**Table: mean nearest-neighbour distance, formation energy and density for crystals that contain ruthenium**

For 13 crystals that contain ruthenium I calculated the mean nearest-neighbour distance, formation energy and density with PBE, using VASP, and the following table sets out the results. Unlike the other values, the mean atomic mass follows from the chemical formula and not from the calculations.

| crystal | mean atomic mass (u) | mean nearest-neighbour distance (Å) | formation energy (eV/atom) | density (g/cm³) |
|---|---|---|---|---|
| NbRuMo2O10 (P4mm) | 38.99 | 1.8169 | -1.91 | 4.7 |
| Ca2RuSnO6 (I4/m) | 39.59 | 2.0956 | -1.95 | 5.3 |
| Sr2RuSnO6 (Fm-3m) | 49.10 | 2.1749 | -1.93 | 6.2 |
| Ba2Sr2RuMoO8 (Amm2) | 55.35 | 2.1834 | -2.32 | 6.1 |
| CoPd2RuSi8 (P2/m) | 49.79 | 2.3730 | -0.31 | 5.5 |
| CoRu3Si8 (Cmmm) | 48.90 | 2.3782 | -0.31 | 5.7 |
| Al9Ru2 (P2_1/c) | 40.45 | 2.5223 | -0.37 | 4.1 |
| ScNbRu2Si2 (Pmn2_1) | 66.03 | 2.5362 | -0.77 | 7.1 |
| Al2CuPtRu2 (P4/mmm) | 85.79 | 2.5831 | -0.41 | 10.4 |
| NiRu5 (P-3m1) | 94.01 | 2.6158 | 0.05 | 11.7 |
| Rh2Ru3 (C2/m) | 101.81 | 2.6447 | 0.00 | 12.2 |
| TiRuSi2 (P4/mmm) | 51.28 | 2.6567 | -0.44 | 6.2 |
| Ti2NbRu3 (P4/mmm) | 81.97 | 2.6734 | -0.55 | 9.0 |

If we sort the table by density, Al9Ru2 comes at one end with 4.1 g/cm³ and Rh2Ru3 at the other with 12.2 g/cm³. As a rough rule, the higher the mean atomic mass, the higher the density, with some exceptions. Compare Ba2Sr2RuMoO8 and Sr2RuSnO6. The mean atomic mass is 55.35 u for Ba2Sr2RuMoO8 and 49.10 u for Sr2RuSnO6, the density 6.1 g/cm³ and 6.2 g/cm³. Here the crystal with the higher mean atomic mass has the lower density, contrary to the trend. In these notes the density is always mean atomic mass divided by volume per atom, in u over Å³, times 1.6605 for g/cm³. Of the crystals in the table, 4 contain oxygen. Their mean density is 5.6 g/cm³, against 8.0 g/cm³ for the remaining ones. Keep in mind that some of these crystals exist only on paper, and calculations like these do not show which of them can be made.